# Bulk modulus, maximum zone-centre phonon frequency without LO shift and elastic constant C33 of crystals that contain copper, calculated

The table below lists bulk modulus, maximum zone-centre phonon frequency without LO shift and elastic constant C33 for 18 crystals that contain copper. All values were calculated with PET-OMat-S in UPET.

```
crystal     structure  bulk modulus (GPa)  max. phonon at Γ, no LO shift (cm⁻¹)  C33 (GPa)
AlCuIrRu         P4mm              195.58                                312.45        194
Cu3Ru            R-3m              168.98                                246.44        276
CoCu           P4/nmm              162.19                                273.87        205
Al4CoCu2Ir       P4mm              151.84                                402.51        202
InCo3NiCu3      P-6m2              145.69                                273.05        249
Hf2CoCuGe2        R3m              132.31                                246.39        232
Zn2AlCu3       P4/mmm              117.27                                282.45        134
Co2Cu2SbAs       P4mm              115.56                                257.26        228
AlCu2Ag         P-3m1              109.40                                304.79        204
Al6Cu2Ru        P-3m1              100.25                                298.66        160
LiCu2          P6/mmm               82.18                                344.20        186
Cu5SeS4           R3m               80.93                                315.67        123
VZnCu2S4          I-4               76.91                                393.20         96
In4CuAu        P4/mmm               53.31                                149.53         83
Li4In2CoCu        R3m               50.88                                390.53        102
TiCdCu2Te4      I-42m               47.16                                274.46         61
CdCu2PbTe4      I-42m               41.69                                160.73         53
CuAsTe2         P-4m2               36.52                                170.02         27
```

The trend is positive. Crystals whose elastic constant C33 is higher usually show a higher bulk modulus. Hf2CoCuGe2 and AlCuIrRu do not fit. With 232 GPa against 194 GPa, Hf2CoCuGe2 has the higher elastic constant C33. Its bulk modulus, 132.31 GPa, is nonetheless lower than that of AlCuIrRu, 195.58 GPa.